Formation energy, density of states near the Fermi level and volume per atom of crystals that contain nitrogen

The rows hold 13 crystals that contain nitrogen. Their formation energy, density of states near the Fermi level and volume per atom are calculated values, obtained with PBE in VASP 6.6.1. Unlike the other values, mean atomic mass is taken directly from the formula. These calculations do not show whether all of these crystals can be made. Some exist only on paper.

```
crystal            formation energy (eV/atom)  DOS within 0.2 eV of the Fermi level (states/eV per atom)  mean atomic mass (u)  volume per atom (Å³)
Ga2In2SbN3 (Amm2)                      0.2700                                                        0.2                    67                 18.94
AlGa2SbN2 (I-4m2)                     -0.3562                                                        0.3                    53                 16.40
WMoBr2N2 (P-6m2)                       0.3550                                                        0.8                    78                 15.24
Sc2CuSnN4 (P-6m2)                     -0.4860                                                        0.4                    41                 13.62
ZnIr3N (Pm-3m)                         0.5041                                                        0.8                   131                 13.57
NbAlN (P4/nmm)                        -0.5865                                                        0.4                    45                 13.20
NbMnN (I-4m2)                         -0.5191                                                        0.8                    54                 12.38
Zr3NbN4 (Cmmm)                        -1.5736                                                        0.4                    53                 11.78
TiTa2CN2 (Amm2)                       -0.9015                                                        0.5                    75                 11.60
ZrNb4C2N3 (R-3m)                      -0.9215                                                        0.4                    53                 11.30
Hf2TiN3 (I4/mmm)                      -1.7437                                                        0.3                    74                 11.12
Ti3Nb2N5 (R-3m)                       -1.4456                                                        0.4                    40                 10.08
Ti5C2N3 (I4/mmm)                      -1.4269                                                        0.4                    31                  9.81
```

Crystals with a higher formation energy tend to have a larger volume per atom. Exceptions exist. Take ZnIr3N: its formation energy, 0.5041 eV/atom, is higher than that of AlGa2SbN2, -0.3562 eV/atom. Yet its volume per atom, 13.57 Å³, is smaller than that of AlGa2SbN2, 16.40 Å³. At the top for volume per atom stands Ga2In2SbN3, with 18.94 Å³. At the bottom stands Ti5C2N3, with 9.81 Å³.